**Volume per atom, elastic constant C13, Poisson's ratio and elastic constant C11 across crystals of space group I4/mmm that contain platinum**

This memo reports volume per atom, elastic constant C13, Poisson's ratio and elastic constant C11 for 7 crystals of space group I4/mmm that contain platinum. All values come from PET-OMat-S calculations in UPET 0.3.1.

\begin{tabular}{lrrrr}
\hline
crystal & volume per atom (Å³) & C13 (GPa) & Poisson's ratio & C11 (GPa) \\
\hline
YGa2Pt2 & 18.4 & 95.14 & 0.35 & 136.96 \\
Fe2CoPt5 & 14.3 & 132.64 & 0.27 & 347.19 \\
Co3Cu2Pt2 & 12.6 & 155.96 & 0.31 & 323.52 \\
Co3Pd2Pt2 & 13.6 & 156.36 & 0.33 & 333.91 \\
Ta8Pt & 17.9 & 170.51 & 0.37 & 272.28 \\
Pd3Pt5 & 15.4 & 196.20 & 0.40 & 296.10 \\
Pt5Ir4 & 15.1 & 211.77 & 0.33 & 392.24 \\
\hline
\end{tabular}

A higher Poisson's ratio usually goes with a larger volume per atom in this set. Pd3Pt5 and YGa2Pt2 go the other way. Pd3Pt5 has the higher Poisson's ratio, 0.40 against 0.35, and still its volume per atom is smaller, 15.4 Å³ against 18.4 Å³. The Poisson's ratio ranges from 0.27 for Fe2CoPt5 up to 0.40 for Pd3Pt5.